**Computed effective electron mass and minimum direct gap of crystals that contain selenium**

We calculate the effective electron mass and minimum direct gap of 12 crystals that contain selenium with GLLB-SC, using GPAW, and collect the results in the table below. The crystal structures stem from an earlier relaxation with r2SCAN.

| crystal | electron mass (mₑ) | minimum direct gap (eV) |
|---|---|---|
| Hg2PbTe2Se (Imm2) | 0.2 | 0.97 |
| Cd4Te2SeS (P-42m) | 0.1 | 1.20 |
| MgTiSe3 (R-3) | 1.1 | 1.29 |
| TiSnSe4 (I-4) | 0.6 | 1.65 |
| CdPbSe2 (P-4m2) | 0.3 | 2.02 |
| Cd5PbSe4S2 (Cm) | 0.2 | 2.12 |
| Mg2Pb2Te3Se (Fmm2) | 0.5 | 2.15 |
| Ga2Se3 (Cc) | 0.2 | 2.23 |
| ZnSe (P3m1) | 0.1 | 2.30 |
| MgPbSeS (Pmm2) | 0.5 | 2.76 |
| Al2CdSe4 (I-4) | 0.2 | 3.63 |
| Rb2Se (antifluorite) | 0.4 | 5.29 |

The minimum direct gap spans from 0.97 eV for Hg2PbTe2Se to 5.29 eV for Rb2Se. Comparing the effective electron mass with the minimum direct gap, we see no consistent pattern. For the 3 crystals that contain tellurium, the mean minimum direct gap is 1.44 eV, compared with 2.59 eV for the rest.

Calculations of this kind leave open whether each crystal can actually be made, and some of the crystals exist only on paper.